Crystals of 5 elements: calculated band gap and effective electron mass

For 9 crystals of 5 elements we collect here the band gap and effective electron mass, obtained from calculations with WC in SIESTA. Before these calculations, all structures were relaxed with PBE. Unlike the other columns, the mean atomic mass is not calculated but read off from the formula.

| crystal | structure | band gap (eV) | mean atomic mass (u) | electron mass (mₑ) |
|---|---|---|---|---|
| Al2Ga2InAs4P | Cm | 0.75 | 64 | 0.06 |
| Al2Ga2InAs2P3 | Cm | 1.26 | 55 | 0.09 |
| Zn3AlGa2Tl3O12 | Cm | 0.47 | 56 | 0.14 |
| Zn2Ga2CdGeO8 | Cm | 0.58 | 42 | 0.15 |
| Zn3Al2GaTl3O12 | Cm | 0.63 | 54 | 0.17 |
| HfSi3GeSnN8 | Pm | 1.99 | 40 | 0.37 |
| Ba4ZrHf2TiO12 | I4mm | 2.56 | 62 | 0.69 |
| Na12CuAgAu2O8 | Amm2 | 1.44 | 40 | 0.94 |
| LuNbSiGeO8 | I-4m2 | 2.73 | 41 | 2.39 |

In this set, no crystal exceeds LuNbSiGeO8 in band gap (2.73 eV), and none falls below Zn3AlGa2Tl3O12 (0.47 eV). The band gap and the effective electron mass broadly go together: where the band gap is larger, the effective electron mass is usually larger as well.

One exception is Al2Ga2InAs4P: its band gap of 0.75 eV is larger than that of Zn3AlGa2Tl3O12 (0.47 eV), but its effective electron mass, 0.06 mₑ, is smaller than the 0.14 mₑ of Zn3AlGa2Tl3O12. Averaged over the 5 crystals that contain gallium, the band gap is 0.74 eV, compared with 2.18 eV for the remaining ones.